The mean nearest-neighbour distance and density of 12 crystals that contain phosphorus follow. They were calculated with the unnamed plane-wave code, using HSEsol. The mass column needs no calculation. The formula fixes it.

```
crystal	mean atomic mass (u)	mean nearest-neighbour distance (Å)	density (g/cm³)
GaNi5P (P4/mmm)	56	2.27	8.6
CrP (NiAs type)	41	2.28	6.0
GaRh5P (P4/mmm)	88	2.43	10.9
GaAu5P (P4/mmm)	155	2.65	14.9
Cu3P (ReO3 type)	55	2.17	4.5
In5As2PN2 (R3m)	78	2.34	6.0
CrMoP2 (P-6m2)	52	2.34	6.8
Al5As2PN2 (R3m)	34	2.11	3.4
GaPd5P (P4/mmm)	90	2.48	10.5
B5As2PN2 (R3m)	26	1.75	4.4
Ga5As2PN2 (R3m)	56	2.14	5.4
CrMoP2 (P-3m1)	52	2.33	6.8
```

The highest density belongs to GaAu5P, at 14.9 g/cm³. The lowest density belongs to Al5As2PN2, at 3.4 g/cm³. As a rule, the mean nearest-neighbour distance is larger where the density is higher. The rule is not strict. An exception: GaNi5P has a higher density than In5As2PN2 (8.6 g/cm³ against 6.0 g/cm³). Its mean nearest-neighbour distance is smaller all the same (2.27 Å against 2.34 Å).